**Net spin moment per atom, Fermi velocity, degree of spin polarisation near the Fermi level and density of states near the Fermi level of crystals that contain iron: calculated values**

Listed below are the net spin moment per atom, Fermi velocity, degree of spin polarisation near the Fermi level and density of states near the Fermi level of 8 crystals that contain iron. All values were calculated at the RPBE level, with SIESTA used throughout. The calculations were based on structures relaxed in advance with PBE.

| crystal | structure | net moment per atom (μB) | mean Fermi velocity (×10⁵ m/s) | degree of spin polarisation (%) | DOS within 0.2 eV of the Fermi level (states/eV per atom) |
|---|---|---|---|---|---|
| MnFePt2 | I-4m2 | 0.134 | 3.472 | 51.5 | 0.630 |
| FeCo2Ni | Pmm2 | 1.662 | 3.157 | 65.0 | 0.832 |
| FePt | P4/mmm | 1.684 | 5.092 | 46.1 | 0.664 |
| Fe2CoNi | R3m | 1.881 | 2.477 | 70.6 | 1.089 |
| Fe2CoPt | R3m | 1.893 | 3.446 | 56.9 | 0.776 |
| Fe2CoPd | R3m | 1.900 | 3.130 | 62.6 | 0.782 |
| FeRh | CsCl type | 2.138 | 2.982 | 81.0 | 0.977 |
| FeCo | Cmmm | 2.227 | 3.974 | 63.3 | 0.785 |

The density of states near the Fermi level ranges from 0.630 states/eV per atom for MnFePt2 to 1.089 states/eV per atom for Fe2CoNi. Where the density of states near the Fermi level is higher, the degree of spin polarisation near the Fermi level is mostly higher too. Not every pair fits. For FePt the density of states near the Fermi level is 0.664 states/eV per atom and the degree of spin polarisation near the Fermi level is 46.1 %. For MnFePt2 they are 0.630 states/eV per atom and 51.5 %. The degree of spin polarisation near the Fermi level of FePt is lower, although its density of states near the Fermi level is higher. The mean density of states near the Fermi level is 0.690 states/eV per atom for the 3 crystals that contain platinum and 0.893 states/eV per atom for those that do not. Along the series Fe2CoNi 1.089 states/eV per atom, Fe2CoPd 0.782 states/eV per atom, Fe2CoPt 0.776 states/eV per atom, obtained by replacing one element with its heavier group homologues, a steady fall in the density of states near the Fermi level is observed.